# Crystals that contain tantalum: volume per atom, density and maximum zone-centre phonon frequency without LO shift

The following table gives the volume per atom, density and maximum zone-centre phonon frequency without LO shift of 12 crystals that contain tantalum, as calculated with PET-MAD-S 1.6 in UPET 0.3.1.

| crystal | structure | volume per atom (Å³) | density (g/cm³) | max. phonon at Γ, no LO shift (cm⁻¹) |
|---|---|---|---|---|
| Ta2NbC3 | Immm | 11.164 | 12.2 | 590.5 |
| TaW3Si8 | C2/m | 13.566 | 9.8 | 434.0 |
| Ta2NbBiO10 | Amm2 | 17.578 | 5.6 | 982.2 |
| TiTaSi2Ge2 | C2 | 14.954 | 8.0 | 362.2 |
| Ta3SiGe4 | P-43m | 24.036 | 7.4 | 301.7 |
| Ta2W3MoN6 | Amm2 | 10.340 | 14.6 | 519.9 |
| TaVS5 | Pm | 20.886 | 4.5 | 410.2 |
| Ta5NbC6 | P-3m1 | 11.135 | 13.3 | 624.1 |
| TaAl6W | C2/m | 15.198 | 7.2 | 381.6 |
| TaNb6P7 | P-6m2 | 15.932 | 7.1 | 403.1 |
| Ta8C5 | R-3m | 13.099 | 14.7 | 680.3 |
| TaGa3 | I4/mmm | 15.453 | 10.5 | 227.6 |

Of the crystals in the table, Ta3SiGe4 had the largest volume per atom, at 24.036 Å³, and Ta2W3MoN6 the smallest, at 10.340 Å³. The density and the volume per atom tended to move in opposite directions: where the density was higher, the volume per atom was usually smaller. A comparison of Ta3SiGe4 and Ta2NbBiO10 gave a contrary result: Ta3SiGe4 had a higher density (7.4 g/cm³, against 5.6 g/cm³ for Ta2NbBiO10), but its volume per atom was larger (24.036 Å³, against 17.578 Å³). Although Ta3SiGe4 had the larger volume per atom, it was the denser of the two because its atoms were heavier on average, with a mean atomic mass of 107.7 u against 58.8 u for Ta2NbBiO10. The 3 crystals that contain carbon had a mean volume per atom of 11.799 Å³, against 16.438 Å³ for the others.